Computed maximum shift of a host atom, outward shift of the neighbours and defect formation energy across point defects in crystals that contain indium

Each of the 12 point defects in crystals that contain indium in the table was calculated with PBEsol in VASP 6.6.1, and the rows give the resulting maximum shift of a host atom, outward shift of the neighbours and defect formation energy.

```
crystal,crystal structure,defect,max. shift of a host atom (Å),mean outward shift of neighbours (Å),defect formation energy (eV)
GaInN2,P-4m2,"N-on-Ga antisite, cell of 32 atoms",0.378,0.1,6.582
Al3InAsN3,P3m1,"As-on-N antisite (next to 1 Al), +3% biaxial strain in the (0001) plane, cell of 32 atoms",0.794,0.8,2.402
In2SbAs,R3m,"As-on-Sb antisite (site 2 of 2), cell of 32 atoms",0.131,-0.1,-0.251
GaInSbAs,Pmm2,"Ga vacancy, cell of 31 atoms",0.521,-0.3,2.244
AlGa3In4N8,P3m1,"In-on-Ga antisite (site 3 of 3), cell of 48 atoms",0.161,0.2,0.929
In2AsN,P-4m2,"As vacancy, cell of 31 atoms",0.492,-0.3,0.003
Al2Ga3InN6,P3m1,"In-on-Ga antisite (site 1 of 3), cell of 36 atoms",0.162,0.2,1.497
Al3In2P5,Imm2,"In-on-Al antisite (site 1 of 2), cell of 30 atoms",0.148,0.1,0.795
AlGa2InSb4,Cm,"Ga-on-Al antisite, cell of 32 atoms",0.018,0.0,-0.022
In3Sb2As,P-3m1,"As-on-In antisite (next to 6 Sb), cell of 24 atoms",0.093,-0.1,0.135
Al3In3Sb5As,Pm,"As-on-Sb antisite (site 4 of 5), cell of 24 atoms",0.144,-0.1,-0.301
GaIn2As2P,P-4m2,"Ga-on-In antisite (next to 2 As and 2 P), cell of 24 atoms",0.147,-0.1,-0.247
```

The highest defect formation energy in this set belongs to the N-on-Ga antisite in GaInN2 (6.582 eV) and the lowest to the As-on-Sb antisite in Al3In3Sb5As (-0.301 eV). Crystals with a larger maximum shift of a host atom tend to have a higher defect formation energy as well.

Compare the As vacancy in In2AsN with the In-on-Ga antisite in AlGa3In4N8: although the As vacancy in In2AsN has the larger maximum shift of a host atom, 0.492 Å as opposed to 0.161 Å, its defect formation energy (0.003 eV) is lower than that of the In-on-Ga antisite in AlGa3In4N8 (0.929 eV). Splitting the table into the 5 crystals that contain nitrogen and the rest gives mean defect formation energy values of 2.283 eV and 0.336 eV.